A table of maximum zone-centre phonon frequency without LO shift, formation energy and minimum optical phonon frequency for crystals that contain silicon

This table gives calculated maximum zone-centre phonon frequency without LO shift, formation energy and minimum optical phonon frequency for 12 crystals that contain silicon. The calculations used MACE-MPA-0 and were run in MACE 0.3.16.

```
crystal            max. phonon at Γ, no LO shift (cm⁻¹)  formation energy (eV/atom)  min. optical phonon at Γ (cm⁻¹)
TiSiO4 (Ima2)                                    1072.0                       -3.03                           -82.14
ZnCuSi2O6 (R3)                                    721.2                       -2.05                           113.27
HfSi5N8 (I-4)                                     916.5                       -1.03                            45.49
Ti2V2SiGe (P4mm)                                  363.4                       -0.64                           133.68
TiTa2SiC2 (P-3m1)                                 579.2                       -0.59                            40.39
Pt4SiGe (P-6)                                     334.3                       -0.49                           -42.16
SiSnSe4 (I-4)                                     371.4                       -0.39                            45.97
ZrSiGe2S8 (Immm)                                  370.1                       -0.38                          -217.67
Ti3WSi2Ge2 (Pmmm)                                 328.0                       -0.28                           -72.73
VW3Si4Ge4 (Imm2)                                  308.5                       -0.19                           121.36
WSiGe (I4mm)                                      301.9                       -0.13                           151.05
Si3GeC2 (Imm2)                                    587.9                        0.13                           151.09
```

Ordering the crystals by rising maximum zone-centre phonon frequency without LO shift puts them roughly in order of falling formation energy. Compare Si3GeC2 and Pt4SiGe. The maximum zone-centre phonon frequency without LO shift is 587.9 cm⁻¹ for Si3GeC2 and 334.3 cm⁻¹ for Pt4SiGe, so Si3GeC2 has the higher maximum zone-centre phonon frequency without LO shift. Still, its formation energy of 0.13 eV/atom is higher than the -0.49 eV/atom of Pt4SiGe.

Negative values in the table are imaginary frequencies. Where one shows up, the structure is not stable as given.